# Calculated defect formation energy and density of states near the Fermi level of tungsten vacancies in crystals that contain germanium

The following 8 tungsten vacancies in crystals that contain germanium were calculated with PBE in VASP, and the table gives their defect formation energy and density of states near the Fermi level.

| crystal | crystal structure | defect | defect formation energy (eV) | DOS within 0.4 eV of the Fermi level (states/eV per atom) |
|---|---|---|---|---|
| TaW3Si7Ge | Cm | W vacancy (site 2 of 3), cell of 35 atoms | 3.2 | 0.232 |
| W3Si5Ge | Cm | W vacancy (next to 10 Si), cell of 26 atoms | 3.0 | 0.168 |
| WMoSi3Ge | Amm2 | W vacancy, cell of 35 atoms | 2.8 | 0.148 |
| W3Si4Ge2 | Fmm2 | W vacancy (next to 2 Ge and 8 Si), cell of 26 atoms | 2.7 | 0.197 |
| W2MoSi4Ge2 | Cm | W vacancy (next to 5 Ge and 5 Si), cell of 26 atoms | 2.1 | 0.189 |
| WSiGe | I4mm | W vacancy, cell of 26 atoms | 2.1 | 0.210 |
| W2SiGe | Pmm2 | W vacancy (next to 4 Ge and 2 Si), cell of 31 atoms | 1.3 | 0.450 |
| W2SiGeO8 | Pmmm | W vacancy (site 2 of 2), cell of 35 atoms | −0.4 | 0.190 |

No clear relation between the defect formation energy and the density of states near the Fermi level is apparent in this table. The W vacancy in W2SiGe has the highest density of states near the Fermi level in this set (0.450 states/eV per atom). The lowest value is that of the W vacancy in WMoSi3Ge (0.148 states/eV per atom).